# Single layers: ionisation energy, electron affinity and band gap

The table listed the ionisation energy, electron affinity and band gap of 12 single layers, calculated with PBEsol+D3(BJ) in GPAW. Before these calculations, all structures had been relaxed using r2SCAN+D3(BJ).

```
crystal   ionisation energy (eV)  electron affinity (eV)  band gap (eV)
PbI2                        6.16                   3.623          2.542
CdI2                        6.33                   3.923          2.410
SnS2                        6.79                   5.225          1.560
Ge3Sb2O9                    6.39                   2.222          4.164
BiBr3                       7.16                   4.255          2.905
SnSe2                       6.04                   5.259          0.776
MgZnI4                      6.26                   3.950          2.310
AsPO4                       8.28                   3.852          4.429
AuBr                        5.32                   3.342          1.982
As2Se3                      4.89                   4.215          0.673
CaMg2Cl6                    8.41                   2.917          5.495
GaSe                        5.60                   3.569          2.027
```

The table showed a tendency for crystals of larger band gap to have a higher ionisation energy. The tendency did not hold for PbI2 and SnS2. With a larger band gap (2.542 eV against 1.560 eV), PbI2 nevertheless had the lower ionisation energy of the two (6.16 eV against 6.79 eV). The tendency did not hold for AuBr and SnSe2 either. Of the two, AuBr had the larger band gap (1.982 eV, against 0.776 eV for SnSe2), and yet the ionisation energy of AuBr, 5.32 eV, was lower than the 6.04 eV of SnSe2. For the 3 crystals that contain selenium, the mean ionisation energy came to 5.51 eV. The remaining crystals averaged 6.79 eV.